### Tabulated shear modulus and density of states near the Fermi level of crystals of space group Fm-3m

For 12 crystals of space group Fm-3m, the shear modulus and density of states near the Fermi level were calculated with HSE06 in the unnamed code. The results are given in the following table.

| crystal | shear modulus (GPa) | DOS within 0.2 eV of the Fermi level (states/eV per atom) |
|---|---|---|
| Zn2Ni6C | 84.7 | 0.10 |
| KBaTa2O6 | 118.7 | 0.15 |
| KBaV2O6 | 132.7 | 0.18 |
| Ba2TiTaO6 | 105.9 | 0.19 |
| VMo3 | 112.4 | 0.39 |
| NbMo3 | 114.9 | 0.42 |
| In2Ni6C | 42.2 | 0.45 |
| Mg2Sc6C | 41.8 | 0.54 |
| Mg2Sc6N | 49.7 | 0.54 |
| TiPd7 | 65.7 | 0.61 |
| TiCu3 | 36.3 | 0.65 |
| Mg2Sc6O | 46.0 | 0.70 |

A tendency is apparent: where the shear modulus is higher, the density of states near the Fermi level is usually lower. One exception is NbMo3, compared with Zn2Ni6C. Although the shear modulus of NbMo3 is higher (114.9 GPa against 84.7 GPa), its density of states near the Fermi level (0.42 states/eV per atom) is higher than that of Zn2Ni6C (0.10 states/eV per atom). The comparison of TiPd7 with In2Ni6C also runs counter to the tendency, since TiPd7 has a higher shear modulus than In2Ni6C, 65.7 GPa against 42.2 GPa, but its density of states near the Fermi level of 0.61 states/eV per atom is higher than the 0.45 states/eV per atom found for In2Ni6C. At 132.7 GPa, the shear modulus of KBaV2O6 is the highest in this set. That of TiCu3, at 36.3 GPa, is the lowest. For the 3 crystals in the table that contain barium, the mean shear modulus amounts to 119.1 GPa. The remaining crystals average 66.0 GPa.